# Calculated formation energy, mean nearest-neighbour distance and density of crystals that contain rhenium

rev-vdW-DF2 calculations performed in VASP provide the formation energy, mean nearest-neighbour distance and density of the 17 crystals that contain rhenium collected here. Not all of these crystals are necessarily makeable, and calculations of this kind do not decide the matter. Some exist only on paper.

| crystal | formation energy (eV/atom) | mean nearest-neighbour distance (Å) | density (g/cm³) |
|---|---|---|---|
| Re2Se4Cl5 (P1) | -0.370 | 2.266 | 4.855 |
| Cr2ReMoO12 (Pm) | -1.725 | 1.735 | 5.026 |
| CrReO6 (P2_1/m) | -1.582 | 1.741 | 5.883 |
| ReSnS4 (P-6m2) | -0.263 | 2.506 | 5.958 |
| ReWMo2S8 (Cm) | -0.857 | 2.408 | 6.411 |
| ReMoS4 (P-6m2) | -0.709 | 2.408 | 6.444 |
| ReWMoS6 (Cm) | -0.798 | 2.397 | 6.851 |
| ReSnTe2S2 (Pmn2_1) | -0.152 | 2.535 | 7.017 |
| ReMoTe2S2 (Pmn2_1) | -0.391 | 2.505 | 7.734 |
| Ta2ReSe4S2 (P3m1) | -0.647 | 2.535 | 8.021 |
| ReWMo2Se8 (Pmm2) | -0.509 | 2.532 | 8.086 |
| TaReTe4 (P-6m2) | -0.067 | 2.753 | 9.311 |
| Re4Te5SeS2 (Pm) | -0.079 | 2.531 | 9.389 |
| ReWTe3Se (P3m1) | 0.022 | 2.662 | 9.439 |
| Re2Te3S (P-3m1) | 0.101 | 2.614 | 9.617 |
| ReTe2 (CdI2 type) | 0.319 | 2.712 | 9.654 |
| Re3Ge (Pm-3n) | 0.514 | 2.533 | 17.603 |

A higher density is, for most entries, accompanied by a larger mean nearest-neighbour distance. The trend does not hold for Re3Ge and TaReTe4. Although the density of Re3Ge, 17.603 g/cm³, is higher than that of TaReTe4, 9.311 g/cm³, the mean nearest-neighbour distance of Re3Ge (2.533 Å) is smaller than that of TaReTe4 (2.753 Å). Likewise, Re4Te5SeS2 combines a higher density than ReSnTe2S2 (9.389 g/cm³ versus 7.017 g/cm³) with a smaller mean nearest-neighbour distance (2.531 Å versus 2.535 Å). A similar density does not imply a similar mean nearest-neighbour distance: CrReO6 and ReSnS4 agree closely in density (5.883 g/cm³ and 5.958 g/cm³), yet their mean nearest-neighbour distances are 1.741 Å and 2.506 Å. With 17.603 g/cm³, Re3Ge has the highest density of all entries, whereas the density of Re2Se4Cl5, 4.855 g/cm³, is the lowest.